### Calculated change in volume per atom and distance to the site's neighbours of germanium-doped crystals that contain bismuth

The following table gives 6 germanium-doped crystals that contain bismuth together with their change in volume per atom and distance to the site's neighbours, as obtained from PBEsol calculations run in GPAW 26.7.0.

```json
[
  {"crystal": "Li6BiSb", "crystal structure": "R-3m", "defect": "Ge-doped, −0.5% biaxial strain in the (0001) plane, cell of 32 atoms", "change in volume (%)": -0.56, "mean distance to neighbours (Å)": 2.729},
  {"crystal": "Na3Bi", "crystal structure": "Fm-3m", "defect": "Ge-doped, cell of 32 atoms", "change in volume (%)": -1.16, "mean distance to neighbours (Å)": 3.184},
  {"crystal": "HfAlTlBi2", "crystal structure": "P-4m2", "defect": "Ge-doped, cell of 25 atoms", "change in volume (%)": -2.03, "mean distance to neighbours (Å)": 2.733},
  {"crystal": "GaCu2Bi", "crystal structure": "P-6m2", "defect": "Ge-doped, cell of 32 atoms", "change in volume (%)": -2.20, "mean distance to neighbours (Å)": 2.480},
  {"crystal": "Na3BiSe4", "crystal structure": "I-43m", "defect": "Ge-doped, cell of 32 atoms", "change in volume (%)": -2.34, "mean distance to neighbours (Å)": 2.379},
  {"crystal": "Rh2Bi", "crystal structure": "antifluorite", "defect": "Ge-doped, cell of 24 atoms", "change in volume (%)": -2.52, "mean distance to neighbours (Å)": 2.500}
]
```

As a rule, though not without exceptions, the crystals whose distance to the site's neighbours is larger also have a larger change in volume per atom. Not every pair follows this pattern. Compare Ge-doped Na3Bi and Ge-doped Li6BiSb: Ge-doped Na3Bi has the larger distance to the site's neighbours, 3.184 Å to 2.729 Å, and still its change in volume per atom, -1.16 %, is smaller than the -0.56 % of Ge-doped Li6BiSb. Although the distance to the site's neighbours is almost equal for Ge-doped Li6BiSb (2.729 Å) and Ge-doped HfAlTlBi2 (2.733 Å), their change in volume per atom differs clearly, -0.56 % against -2.03 %. Of all the crystals in the table, Ge-doped Li6BiSb has the largest change in volume per atom, at -0.56 %, and Ge-doped Rh2Bi the smallest change in volume per atom, at -2.52 %.